For 9 point defects in crystals that contain aluminium, we calculated the maximum atomic spin moment and maximum gap near the Fermi level with LDA, using CP2K, and collect the results in the following table. We did not relax the structures again. They had already been relaxed with r2SCAN.

```
crystal    crystal structure                                             defect  max. spin moment of an atom (μB)  max. gap near the Fermi level (eV)
Al3As2P                 Imm2                         Ti-doped, cell of 30 atoms                              1.00                                 1.1
CaAl2O4               P2_1/m                                            3.12% P                              0.71                                 2.1
Al2GaInN4                 Pm         Al vacancy (site 2 of 2), cell of 31 atoms                              0.67                                 1.5
ScAlN2                  P3m1                          C-doped, cell of 36 atoms                              0.64                                 1.8
Al3GaO6                   R3                                           8.33% Sn                              0.63                                 3.1
AlN                 wurtzite                         Ge-doped, cell of 48 atoms                              0.50                                 2.3
GaAl3N4                   Pm                         Cd-doped, cell of 32 atoms                              0.44                                 3.0
Al2GaAsP2              I-4m2                                             10% Pb                              0.20                                 1.0
Al5InP6                 C222  In-on-P antisite (next to 4 Al), cell of 24 atoms                              0.00                                 0.3
```

No clear trend links the maximum gap near the Fermi level to the maximum atomic spin moment in this table. At the two ends of the range in maximum atomic spin moment are Ti-doped Al3As2P, with 1.00 μB, and the In-on-P antisite in Al5InP6, with 0.00 μB.